Using VASP 6.6.1 and PBE, the density of states near the Fermi level, work function and mean nearest-neighbour distance were calculated for 6 films with (100) faces, as listed in the table below.

```
crystal       crystal structure                    film  DOS within 0.2 eV of the Fermi level (states/eV per atom)  work function (eV)  mean nearest-neighbour distance (Å)
Ag(100)                    C2/m                   5.9 Å                                                        0.4                4.13                                 2.85
Ni5Pd(100)                 C2/m                   6.2 Å                                                        1.9                4.98                                 2.50
PdPtSi2(100)             Pmn2_1                   7.2 Å                                                        0.4                4.78                                 2.40
HfPtSi2(100)             Pmn2_1                   8.2 Å                                                        0.4                4.24                                 2.55
NiSi(100)                     –  8 Å, Si at the surface                                                        0.6                4.84                                 2.28
La2Sb(100)               I4/mmm                   4.7 Å                                                        1.9                2.73                                 3.23
```

Of all the crystals listed, La2Sb(100) comes out with the largest mean nearest-neighbour distance (3.23 Å), while NiSi(100) has the smallest (2.28 Å). In general, where the mean nearest-neighbour distance is larger, the work function is smaller, with some exceptions. Ni5Pd(100) and PdPtSi2(100) go against this: Ni5Pd(100) has a mean nearest-neighbour distance of 2.50 Å and PdPtSi2(100) one of 2.40 Å, but the work function is 4.98 eV for Ni5Pd(100) and 4.78 eV for PdPtSi2(100), so that of Ni5Pd(100) is larger.